Calculations with PBE+D3(BJ), run in VASP, provide the outward shift of the neighbours, maximum shift of a host atom and maximum gap near the Fermi level of the 7 point defects in crystals that contain lead in the table below.

```
crystal     crystal structure                                             defect  mean outward shift of neighbours (Å)  max. shift of a host atom (Å)  max. gap near the Fermi level (eV)
PbBi4Te7                P-3m1         Te vacancy (site 3 of 4), cell of 35 atoms                                 -0.20                          0.215                                 0.4
MgPbI4                  P-3m1                       Pb vacancy, cell of 23 atoms                                 -0.20                          0.210                                 2.5
ZnPbTeSe                  R3m                Te-on-Pb antisite, cell of 28 atoms                                 -0.08                          1.045                                 0.4
MgPb3I8                  P2/m         Pb vacancy (site 2 of 2), cell of 23 atoms                                  0.00                          0.154                                 2.6
SnPb2I4Br2               P3m1  I-on-Br antisite (next to 3 Sn), cell of 36 atoms                                  0.08                          0.120                                 2.0
SnPbO2                 P4/nmm                Pb-on-Sn antisite, cell of 32 atoms                                  0.08                          0.084                                 0.5
MgPbO2                   P4mm                       Pb vacancy, cell of 31 atoms                                  0.56                          1.049                                 0.8
```

We find no clear pattern between the outward shift of the neighbours and the maximum gap near the Fermi level in these crystals.